### Films with (001) faces: mean nearest-neighbour distance and work function

I ran PBE calculations in SIESTA 5.4.2 for 12 films with (001) faces. The table gives their mean nearest-neighbour distance and work function.

```
crystal,crystal structure,film,mean nearest-neighbour distance (Å),work function (eV)
LiO2(001),Pnnm,3.9 Å,1.5681,4.100
TiB(001),Pnma,11.3 Å,2.0478,3.335
Ni2PdSi3(001),–,"8 Å, Pd at the surface",2.3108,4.602
Zn3AlPt2(001),–,"7 Å, Al at the surface",2.5151,4.219
Cu(001),fcc,5.4 Å,2.5401,4.497
Zn3HgPt2(001),–,"7 Å, Hg at the surface",2.5799,3.804
AlRu2Ge2(001),–,"7 Å, Ge at the surface",2.6024,4.321
Ta2NbGe6(001),C222,13.6 Å,2.6276,4.291
W(001),bcc,19.1 Å,2.7237,3.547
In3Ru(001),P4_2/mnm,10.8 Å,2.7259,4.015
Pt2Mo(001),–,"12 Å, Pt at the surface",2.7347,5.143
CaSi(001),Cmcm,5.8 Å,2.7593,3.121
```

Mean nearest-neighbour distance and work function don't seem to be related here in any clear way. With 2.7237 Å and 2.7347 Å, W(001) and Pt2Mo(001) are close in mean nearest-neighbour distance. In work function they are not, at 3.547 eV against 5.143 eV.